# Calculated density of states near the Fermi level and work function for films with (110) faces

We ran r2SCAN calculations in VASP for 13 films with (110) faces, and the table gives their density of states near the Fermi level and work function. These calculations start from structures that had already been relaxed with PBE.

| crystal | crystal structure | film | DOS within 0.2 eV of the Fermi level (states/eV per atom) | work function (eV) |
|---|---|---|---|---|
| AlCo(110) | CsCl type | 12.1 Å | 0.5 | 4.9 |
| Al3Rh(110) | P4/mmm | 4.0 Å | 0.5 | 4.5 |
| TiTaRu2(110) | P4/mmm | 8.8 Å | 0.7 | 4.7 |
| TiTaC2(110) | P4/mmm | 8.8 Å | 0.2 | 3.8 |
| Al2AgPd(110) | Heusler | 8.9 Å | 0.3 | 4.6 |
| MnGa(110) | P4/mmm | 5.8 Å | 0.6 | 4.5 |
| TiPd(110) | Pmma | 9.6 Å | 1.1 | 4.1 |
| LaZn(110) | CsCl type | 8.0 Å | 0.8 | 3.2 |
| MnNiAs(110) | half-Heusler | 4.0 Å | 0.7 | 4.3 |
| K(110) | bcc | 14.9 Å | 0.9 | 2.4 |
| LiInAg2(110) | Heusler | 9.4 Å | 0.3 | 4.0 |
| PdSn4(110) | Ccce | 8.6 Å | 0.4 | 4.3 |
| Mo(110) | bcc | 17.9 Å | 0.7 | 4.6 |

No crystal here exceeds the density of states near the Fermi level of TiPd(110), which is 1.1 states/eV per atom, and none falls below that of TiTaC2(110), which is 0.2 states/eV per atom. We see no clear relation between the work function and the density of states near the Fermi level here.